Each of the 9 crystals that contain antimony in the table has its elastic constant C13, mean nearest-neighbour distance and density from a calculation with PET-OMAD-S, run in UPET 0.3.1.

```
crystal	structure	C13 (GPa)	mean nearest-neighbour distance (Å)	density (g/cm³)
In2BSb3	I-4m2	43.75	2.59	5.94
Sc6CdB2Sb	P4/mmm	28.00	2.49	4.46
GaIn2SbN2	P3m1	30.07	2.19	6.69
LiCuSb	P6_3mc	45.54	2.62	6.10
Al2Ga3Sb3P2	R3m	33.31	2.48	4.59
Ga3In4Sb7	R3m	25.89	2.72	5.64
PdPtSbP	P3m1	128.52	2.58	10.45
Cu2BiSb	P-6m2	56.97	2.61	9.62
Sc6InB2Sb	P4/mmm	27.80	2.49	4.49
```

- Crystals with a higher elastic constant C13 mostly have a higher density as well.
- The tendency does not hold for In2BSb3 and GaIn2SbN2. The elastic constant C13 of In2BSb3 is higher (43.75 GPa against 30.07 GPa), but its density is lower (5.94 g/cm³ against 6.69 g/cm³).
- Sc6CdB2Sb and Ga3In4Sb7 also break the trend. The elastic constant C13 of Sc6CdB2Sb is higher (28.00 GPa vs. 25.89 GPa), but its density is lower (4.46 g/cm³ vs. 5.64 g/cm³).
- The highest elastic constant C13 belongs to PdPtSbP (128.52 GPa), the lowest elastic constant C13 to Ga3In4Sb7 (25.89 GPa).